# Crystals of space group P4/mmm: density, volume per atom and minimum direct gap

The table below lists the density, volume per atom and minimum direct gap of 13 crystals of space group P4/mmm, as calculated with vdW-DF-C09 in SIESTA 5.4.2. The mean atomic mass is included for reference. It is obtained from the formula, not from the calculations.

```
crystal    density (g/cm³)  mean atomic mass (u)  volume per atom (Å³)  minimum direct gap (eV)
ScAlN2               4.143                    25                  10.0                    0.642
BaTiAl2O6            5.372                    34                  10.4                    0.890
BaZrAl2O6            5.958                    38                  10.5                    2.057
SrTi2SnO6            5.540                    40                  11.9                    1.695
Mg2HfTiO6            5.038                    37                  12.2                    1.307
SrHf2SnO6            7.895                    66                  13.9                    2.957
Sr2ZrHfO6            6.436                    54                  14.0                    3.663
SrZr2SnO6            5.680                    48                  14.2                    2.823
Sr2HfPbO6            7.487                    66                  14.6                    0.898
Ba2ZrHfO6            7.280                    64                  14.6                    3.411
Ba2ZrPbO6            7.223                    67                  15.4                    1.400
Sr2SO                4.120                    56                  22.5                    2.087
Ba2SO                4.921                    81                  27.2                    1.587
```

The largest volume per atom in the table is found for Ba2SO (27.2 Å³), the smallest for ScAlN2 (10.0 Å³). For most entries, a larger volume per atom is accompanied by a higher mean atomic mass. Sr2SO and SrHf2SnO6 run against this tendency. Although Sr2SO has the larger volume per atom (22.5 Å³, compared with 13.9 Å³ for SrHf2SnO6), its mean atomic mass of 56 u is lower than the 66 u of SrHf2SnO6. A mean volume per atom of 10.3 Å³ is found for the 3 crystals that contain aluminium, compared with 16.1 Å³ for the rest.